# Density of states near the Fermi level and work function across films with (10-10) faces

Take 12 films with (10-10) faces. Their density of states near the Fermi level and work function were worked out with PBE in Quantum ESPRESSO, and that is what the table shows. The geometries used here come from an earlier relaxation with PBEsol.

| crystal | crystal structure | film | DOS within 0.2 eV of the Fermi level (states/eV per atom) | work function (eV) |
|---|---|---|---|---|
| ZrTi2(10-10) | P6/mmm | 12.1 Å | 1.416 | 3.543 |
| Ti2NCl(10-10) | P-3m1 | 10.5 Å | 0.538 | 3.727 |
| ZrN(10-10) | NiAs type | 8.2 Å | 0.380 | 3.896 |
| AuSn(10-10) | – | 8 Å, Sn at the surface | 0.491 | 4.181 |
| TaN(10-10) | – | 8 Å, Ta at the surface | 0.375 | 4.316 |
| VMoN2(10-10) | P-3m1 | 9.6 Å | 0.502 | 4.325 |
| Tc(10-10) | hcp | 11.8 Å | 0.970 | 4.534 |
| NiTe2(10-10) | – | 10 Å, Te at the surface | 0.544 | 4.685 |
| LiTiS2(10-10) | P-3m1 | 8.8 Å | 0.434 | 4.720 |
| Ti3Ta(10-10) | – | 10 Å, Ta at the surface | 1.559 | 4.760 |
| Au2PdSn(10-10) | – | 8 Å, Pd at the surface | 0.411 | 5.050 |
| Ni3Te4Cl2(10-10) | – | 10 Å, Cl at the surface | 0.529 | 5.477 |

- Knowing the work function of a crystal here doesn't tell you much about its density of states near the Fermi level, since the two aren't related in any obvious way.
- Averaged over the 4 crystals that contain titanium, the density of states near the Fermi level is 0.987 states/eV per atom. For the remaining ones it is 0.525 states/eV per atom.
- LiTiS2(10-10) and Ti3Ta(10-10) have nearly the same work function, 4.720 eV and 4.760 eV, yet their densities of states near the Fermi level are clearly apart, at 0.434 states/eV per atom and 1.559 states/eV per atom.
- Of all the crystals here, the density of states near the Fermi level is highest for Ti3Ta(10-10) (1.559 states/eV per atom) and lowest for TaN(10-10) (0.375 states/eV per atom).